For 8 crystals that contain germanium, the densities of states near the Fermi level were calculated with AM05 using VASP. The results are given in the table below. All crystal structures had been relaxed with PBE before these calculations. The mean atomic mass in the table was obtained from the chemical formula and was not a result of the calculations.

```
crystal      structure  mean atomic mass (u)  DOS within 0.2 eV of the Fermi level (states/eV per atom)
W2Si3Ge             Cm                  87.4                                                       0.12
WMoSi2Ge2         C2/m                  80.2                                                       0.17
SiGe2Sn           R-3m                  73.0                                                       0.20
Pt6Si2Ge         P-62m                 144.4                                                       0.22
NiPdSiGe        P2_1/m                  66.5                                                       0.36
Ru2MoSi4Ge2         Cm                  61.7                                                       0.36
Ni4Si3Ge            R3                  49.0                                                       0.37
Co4SiGe          P-6m2                  56.1                                                       1.07
```

When the crystals were compared pairwise, the one with the higher density of states near the Fermi level usually had the lower mean atomic mass. The trend was broken by Pt6Si2Ge and WMoSi2Ge2: although the density of states near the Fermi level was higher for Pt6Si2Ge (0.22 states/eV per atom) than for WMoSi2Ge2 (0.17 states/eV per atom), the mean atomic mass of Pt6Si2Ge was higher, at 144.4 u against 80.2 u. With 1.07 states/eV per atom, Co4SiGe showed the highest density of states near the Fermi level of all entries. At the other end, the density of states near the Fermi level of W2Si3Ge was 0.12 states/eV per atom.